## Calculated minimum optical phonon frequency, isotopically pure lattice thermal conductivity at 300 K and volume per atom for crystals that contain copper

For this part of the report we calculated the minimum optical phonon frequency, isotopically pure lattice thermal conductivity at 300 K and volume per atom of 12 crystals that contain copper using r2SCAN in the unnamed code, and the results are collected in the table.

```
crystal      structure  min. optical phonon at Γ (cm⁻¹)  lattice thermal conductivity at 300 K, single isotopes (W/(m K))  volume per atom (Å³)
Cu2AgPSe4        I-42m                            20.70                                                              0.89                 21.76
GaCuHg2Se4         I-4                            28.71                                                              1.10                 25.38
Cu2AgAsSe4       I-42m                            24.21                                                              1.17                 22.76
YCuS2             Pnma                            30.92                                                              2.35                 20.25
Tl2CuAgTe4         I-4                            33.27                                                              2.48                 33.34
InCuSe2           P3m1                            34.35                                                              3.93                 24.60
CuInS2            P3m1                            43.39                                                              4.93                 21.29
AlCuSeS     I2_12_12_1                            66.45                                                              5.61                 19.92
ZnCu2SiS4          I-4                            80.16                                                              6.60                 17.92
Cu2GeTe3          Imm2                            48.69                                                              9.36                 26.81
ZnCu2GeTe4         I-4                            56.78                                                              9.71                 27.18
Cu2ZnSnS4        P-42m                            69.47                                                             10.16                 19.81
```

The isotopically pure lattice thermal conductivity at 300 K ranges from 0.89 W/(m K) for Cu2AgPSe4 up to 10.16 W/(m K) for Cu2ZnSnS4. In general, the minimum optical phonon frequency and the isotopically pure lattice thermal conductivity at 300 K go up together, although not in every case.

This does not hold for AlCuSeS and Cu2GeTe3, though: the minimum optical phonon frequency of AlCuSeS is higher (66.45 cm⁻¹ compared with 48.69 cm⁻¹), yet its isotopically pure lattice thermal conductivity at 300 K is lower than that of Cu2GeTe3 (5.61 W/(m K) compared with 9.36 W/(m K)). For the 3 crystals in the table that contain zinc, the mean isotopically pure lattice thermal conductivity at 300 K comes to 8.82 W/(m K). For all the others it is 3.54 W/(m K).